The table below lists the shear modulus, band gap and elastic constant C33 of 10 crystals that contain oxygen, all calculated with PBEsol in VASP.

| crystal | structure | shear modulus (GPa) | band gap (eV) | C33 (GPa) |
|---|---|---|---|---|
| CaSnO2 | P4mm | 10.73 | 1.449 | 23.6 |
| Rb3As5O9 | P31m | 4.16 | 2.959 | 27.2 |
| Cu7AgO4 | R-3m | 4.63 | 0.400 | 107.8 |
| MgCdO2 | I-42d | 30.34 | 1.149 | 126.2 |
| MgFeO2 | P4/mmm | 57.51 | 0.000 | 217.6 |
| Zn4Ga2O7 | P6_3/mmc | 48.86 | 0.916 | 279.5 |
| CdO | NiAs type | 30.21 | 0.000 | 288.5 |
| Sr2ScTaO6 | P4/mmm | 93.71 | 1.323 | 310.0 |
| ReMoO6 | P4mm | 104.01 | 0.000 | 343.4 |
| LiTaO3 | P4/mbm | 106.85 | 2.352 | 525.4 |

On the whole, the shear modulus rises along with the elastic constant C33: where the elastic constant C33 is higher, the shear modulus is usually higher too. Contrary to this tendency, CdO has a higher elastic constant C33 than MgFeO2 (288.5 GPa against 217.6 GPa), while its shear modulus is lower (30.21 GPa against 57.51 GPa).

As is usual for PBEsol, the calculated band gaps tend to be smaller than the measured ones.